The outward shift of the neighbours, defect formation energy and maximum shift of a host atom of point defects in crystals that contain oxygen from calculation

For each of 15 point defects in crystals that contain oxygen, the table gives the outward shift of the neighbours, defect formation energy and maximum shift of a host atom as calculated with SevenNet-l3i5 in SevenNet.

| crystal | crystal structure | defect | mean outward shift of neighbours (Å) | defect formation energy (eV) | max. shift of a host atom (Å) |
|---|---|---|---|---|---|
| BaSrO2 | C2/m | Sr-on-Ba antisite, −3.6% biaxial strain in the (11-20) plane, cell of 36 atoms | -0.107 | -0.674 | 0.12 |
| NaLiY2O4 | P2_1 | Li-on-Na antisite, cell of 32 atoms | -0.089 | -0.554 | 0.11 |
| Ge3PbO8 | Immm | O vacancy (site 1 of 3), cell of 23 atoms | -0.018 | 1.560 | 0.91 |
| MgZnO2 | P3m1 | Zn-on-Mg antisite (site 2 of 2), cell of 32 atoms | 0.020 | 2.362 | 0.04 |
| NbSbO5 | Cc | O vacancy (next to 1 Nb and 2 Sb), cell of 27 atoms | 0.120 | 2.837 | 0.39 |
| Na2AlGaO4 | C2/m | Ga-on-Al antisite, cell of 32 atoms | 0.066 | 2.849 | 0.07 |
| ZnRh2O4 | spinel | Rh-on-Zn antisite, cell of 56 atoms | 0.073 | 3.324 | 0.07 |
| AlInCu2O4 | P-3m1 | O vacancy (next to 1 Cu), cell of 31 atoms | -0.325 | 3.807 | 0.32 |
| Hf2SiGeO8 | I-4 | O vacancy (next to 1 Ge), cell of 23 atoms | -0.331 | 3.821 | 0.33 |
| Ba2TiPbO6 | Fm-3m | Pb-on-Ba antisite, cell of 30 atoms | 0.001 | 4.174 | 0.16 |
| ZrO2 | Pca2_1 | Zr vacancy, cell of 23 atoms | 0.263 | 5.263 | 0.80 |
| GaInO3 | P6_3/mmc | Ga vacancy, cell of 29 atoms | 0.163 | 8.877 | 0.17 |
| HfTi3O8 | P2/m | Ti vacancy (site 1 of 2), cell of 23 atoms | 0.303 | 13.356 | 0.89 |
| Zr3TiO8 | I-42m | Zr vacancy (8-fold site), cell of 23 atoms | 0.242 | 15.492 | 0.44 |
| LuScTa2O8 | C2 | Ta vacancy (site 1 of 2), cell of 23 atoms | 0.369 | 16.218 | 0.41 |

The outward shift of the neighbours and the defect formation energy tend to move together in this set: crystals with a larger outward shift of the neighbours usually have a higher defect formation energy. An exception to this is the Zn-on-Mg antisite in MgZnO2. Its outward shift of the neighbours (0.020 Å) is larger than that of the O vacancy in Hf2SiGeO8 (-0.331 Å), yet its defect formation energy (2.362 eV) is lower than the 3.821 eV of the O vacancy in Hf2SiGeO8.